For 8 films that contain antimony, the band gap, electron affinity and ionisation energy were computed with PBE using CP2K, and the results are given in the table. For the relaxation of the structures, which was done first, PBEsol was used.

```
crystal,crystal structure,film,band gap (eV),electron affinity (eV),ionisation energy (eV)
K3Sb(110),Fm-3m,8.9 Å,0.1,2.70,2.85
AlIn2Sb2As(100),Imm2,8.8 Å,0.8,3.80,4.64
B3BiSbAs(11-20),P3m1,3.7 Å,1.0,3.81,4.78
AlGaInSb3(100),Imm2,8.9 Å,0.7,3.96,4.63
In3SbP2(100),I-4m2,8.6 Å,0.7,4.00,4.74
Al2GaSb3(11-20),P3m1,8.7 Å,0.7,4.08,4.74
GaIn4SbAs4(11-20),R3m,6.5 Å,0.3,4.51,4.82
In2SbP(11-20),R3m,6.6 Å,0.3,4.52,4.83
```

Of the crystals listed, In2SbP(11-20) has the largest electron affinity, at 4.52 eV, and K3Sb(110) has the smallest, at 2.70 eV. A larger electron affinity tends to go with a higher ionisation energy, although the relation is not strict. Compared with B3BiSbAs(11-20), In3SbP2(100) has a larger electron affinity (4.00 eV versus 3.81 eV) but a lower ionisation energy (4.74 eV versus 4.78 eV), contrary to the general pattern. For the 5 crystals that contain indium, the mean electron affinity comes to 4.16 eV, whereas the other crystals average 3.53 eV.